## Single layers and their calculated band gap and ionisation energy

For 8 single layers, the following table gives the band gap and ionisation energy as calculated with RPBE in PySCF. The calculations start from crystal structures relaxed with PBE.

| crystal | band gap (eV) | ionisation energy (eV) |
|---|---|---|
| HfSe2 | 0.801 | 5.7 |
| CrGeTe3 | 0.451 | 4.5 |
| Hf4PtTeSeS8 | 0.263 | 5.2 |
| ZrSnS4 | 0.277 | 6.6 |
| NbReS4 | 1.190 | 5.6 |
| HfSnS4 | 0.374 | 6.7 |
| HfS2 | 1.491 | 6.6 |
| Hf4PtSe2S8 | 1.110 | 6.0 |

The band gap is largest for HfS2, at 1.491 eV, and smallest for Hf4PtTeSeS8, at 0.263 eV. We find no clear connection between the band gap and the ionisation energy of these crystals.